In a series of GPAW calculations with r2SCAN, the band gap and volume per atom were determined for 9 crystals of space group P4/nmm that contain sulfur, and the table summarizes the outcome.

```
crystal	band gap (eV)	volume per atom (Å³)
NaCuS	0.845	16.7
ZrSiS	0.000	17.1
ZrS	0.000	18.0
KLiS	3.761	21.5
BaNiS2	0.000	21.8
RbNaS	2.971	27.8
Pb2SeS	0.592	28.0
CsNaS	3.086	30.4
Pb2TeS	0.497	30.8
```

The volume per atom of Pb2TeS, 30.8 Å³, is the largest in the set, whereas that of NaCuS, 16.7 Å³, is the smallest. Sorting the crystals by band gap does not bring their volume per atom into any recognizable order.